### Effective hole mass, volume per atom and band gap for a set of crystals that contain sulfur

The table lists effective hole mass, volume per atom and band gap for 9 crystals that contain sulfur, calculated with PBEsol in VASP 6.6.1. Unlike the other columns, the mean atomic mass is fixed by the formula alone.

```
crystal	mean atomic mass (u)	hole mass (mₑ)	volume per atom (Å³)	band gap (eV)
Ge3Sn2TeSe2S2 (Cm)	80	0.13	24.4	0.32
Mg8Hg4Te7Se4S (P3m1)	93	0.13	30.6	0.30
Sr3PbS4 (Pm-3m)	75	0.15	26.4	1.35
ZnS (zinc blende)	49	0.35	19.2	2.09
Mg2Cd5S7 (R3m)	60	0.45	24.1	1.33
Sn2SeS3 (C2)	69	0.51	28.3	1.50
BaHfS3 (cubic perovskite)	82	0.56	24.1	0.54
Mg2ZnCdS4 (P3m1)	44	0.57	22.2	1.87
GaIn3S6 (P1)	61	0.64	24.8	1.12
```

In this table, a higher mean atomic mass usually comes with a smaller band gap. An exception: Sr3PbS4 has a higher mean atomic mass than GaIn3S6 (75 u against 61 u), yet its band gap is larger (1.35 eV against 1.12 eV). Likewise, Sn2SeS3 has a higher mean atomic mass than Mg2Cd5S7 (69 u vs. 60 u), while its band gap is larger (1.50 eV vs. 1.33 eV). The band gap is largest for ZnS (2.09 eV) and smallest for Mg8Hg4Te7Se4S (0.30 eV).